# Calculated values of mean nearest-neighbour distance, surface energy and work function for films that contain gallium

Using GPAW with PBEsol, I obtained the mean nearest-neighbour distance, surface energy and work function of 8 films that contain gallium, listed in the table below.

| crystal | crystal structure | film | mean nearest-neighbour distance (Å) | surface energy (J/m²) | work function (eV) |
|---|---|---|---|---|---|
| AlGa(100) | C2/m | 14.2 Å | 2.8318 | 0.705 | 4.16 |
| TiGa(110) | P4/mmm | 15.7 Å | 2.7654 | 1.639 | 4.10 |
| BaScGa8(010) | C2/m | 6.9 Å | 2.6823 | 0.669 | 3.92 |
| TaAlGa2(100) | I-4m2 | 3.8 Å | 2.6477 | 1.961 | 4.10 |
| GaAu(001) | Pnma | 9.5 Å | 2.6084 | 1.105 | 4.29 |
| AlGaCu(110) | half-Heusler | 8.1 Å | 2.4920 | 1.295 | 4.71 |
| MnGa(001) | P2_13 | 7.1 Å | 2.4350 | 1.566 | 4.37 |
| Ta2GaC(10-10) | P6_3/mmc | 8.0 Å | 2.2790 | 3.094 | 4.34 |

Of the crystals in the table, AlGa(100) has the largest mean nearest-neighbour distance (2.8318 Å) and Ta2GaC(10-10) the smallest (2.2790 Å). Looking at the work functions and mean nearest-neighbour distances together, a larger work function is mostly accompanied by a smaller mean nearest-neighbour distance. For AlGa(100) and BaScGa8(010), the trend is reversed: AlGa(100) has the larger work function of the two (4.16 eV and 3.92 eV), but the mean nearest-neighbour distance of AlGa(100) (2.8318 Å) is larger than that of BaScGa8(010) (2.6823 Å).